### Calculated density of states near the Fermi level, mean nearest-neighbour distance and density of crystals of space group Amm2

The table below lists the calculated density of states near the Fermi level, mean nearest-neighbour distance and density of 9 crystals of space group Amm2, obtained with PBEsol in VASP. Note on the columns: the mean atomic mass is derived from the formula, not from the calculations.

| crystal | DOS within 0.2 eV of the Fermi level (states/eV per atom) | mean nearest-neighbour distance (Å) | density (g/cm³) | mean atomic mass (u) |
|---|---|---|---|---|
| CdCu3S4 | 0.8 | 2.268 | 4.65 | 53.9 |
| RuPbTeO3 | 0.5 | 2.131 | 8.04 | 80.6 |
| Fe2CoPd3 | 1.0 | 2.573 | 10.37 | 81.6 |
| In4As3N | 0.2 | 2.404 | 5.90 | 87.3 |
| Ta4NbN5 | 0.0 | 2.213 | 13.82 | 88.7 |
| TaW2N3 | 0.4 | 2.190 | 15.91 | 98.4 |
| La2InSi | 1.0 | 2.961 | 6.20 | 105.2 |
| CdAu2GeTe4 | 0.4 | 2.689 | 7.29 | 136.2 |
| In4Bi3Sb | 0.3 | 3.071 | 8.69 | 151.0 |

Looking down the table, the crystals with a higher mean atomic mass mostly show a larger mean nearest-neighbour distance as well. Still, there are departures from the trend, such as TaW2N3 and Fe2CoPd3. Here TaW2N3 has the higher mean atomic mass, at 98.4 u against 81.6 u, while its mean nearest-neighbour distance is smaller, at 2.190 Å against 2.573 Å.